The table below lists the density and volume per atom of 20 crystals that contain tin, all calculated with LDA in VASP.

```
crystal     structure  density (g/cm³)  volume per atom (Å³)
SnH5CBr3N2       Amm2             3.43                16.283
Ge2SnO6          C222             3.71                17.925
SiGeSn2S8        Cmm2             4.05                20.311
SiSn             Imm2             4.65                26.237
Ce2SnS5          Pbam             5.73                20.259
Sr2TiSnO6       Fm-3m             5.92                12.281
WSnO5          Pmn2_1             6.58                13.784
Ge5Sn2Te7        C2/m             6.60                26.828
GeSnTe2          R-3m             6.64                27.910
GeSnTe2            Cm             6.65                27.895
GeSn2Te3        P-3m1             6.70                28.627
WSnSeS3          P3m1             6.74                19.609
SnC              R-3m             6.75                16.078
GeSnN2           Ima2             6.77                13.458
Ta3SnS6      P6_3/mcm             7.02                20.187
Cu5AuSn6        P-3m1             9.17                18.507
CoSn           P6/mmm             9.23                15.983
CuAuSn2          Imm2            10.38                19.917
RhSn            P2_13            11.12                16.543
AgAu2Sn         P-6m2            12.52                20.568
```

I don't see any clear relation between volume per atom and density in this table. Density is the mean atomic mass divided by the volume per atom. With mass in u and volume in Å³, multiplying by 1.6605 gives g/cm³. Splitting the table: 4 crystals contain tellurium, and their mean volume per atom is 27.815 Å³, against 17.996 Å³ for the remaining ones. Measured volumes are usually a little larger than those from LDA, so measured densities tend to be a bit lower.